### Calculated mean nearest-neighbour distance, interlayer binding energy and layer spacing of sheets that contain tellurium

The mean nearest-neighbour distance, interlayer binding energy and layer spacing listed here for 8 sheets that contain tellurium are calculated values. We obtained them with SevenNet-l3i5+D3(BJ) in SevenNet.

| crystal | form | mean nearest-neighbour distance (Å) | binding energy of the two layers (J/m²) | layer spacing (Å) |
|---|---|---|---|---|
| MoTeSe | parallel, Se over Te | 2.6007 | 0.4564 | 6.9045 |
| GaInTe2 | turned 180°, Te over a hollow | 2.6987 | 0.2999 | 8.4684 |
| In2TeSe | parallel, Se over Te | 2.7602 | 0.1584 | 9.5522 |
| Sb2TeSe2 | turned 180°, Se over Te | 2.9042 | 0.2128 | 10.8104 |
| Bi2TeSe2 | turned 180°, Se over Te | 2.9444 | 0.3582 | 10.0338 |
| Sb2Te2Se | parallel, Te over Te | 2.9526 | 0.4429 | 9.6639 |
| BiSbTe2Se | parallel, Te over Sb | 3.0101 | 0.3480 | 10.2821 |
| Bi2Te3 | parallel, Te over a deeper Te | 3.0991 | 0.4486 | 10.1547 |

In this table the layer spacing and the interlayer binding energy show no clear relation. MoTeSe has the highest interlayer binding energy in the table, at 0.4564 J/m². The lowest interlayer binding energy belongs to In2TeSe, at 0.1584 J/m². With layer spacings of 9.5522 Å and 9.6639 Å, In2TeSe and Sb2Te2Se are nearly alike in this respect. Their interlayer binding energies, however, are 0.1584 J/m² and 0.4429 J/m².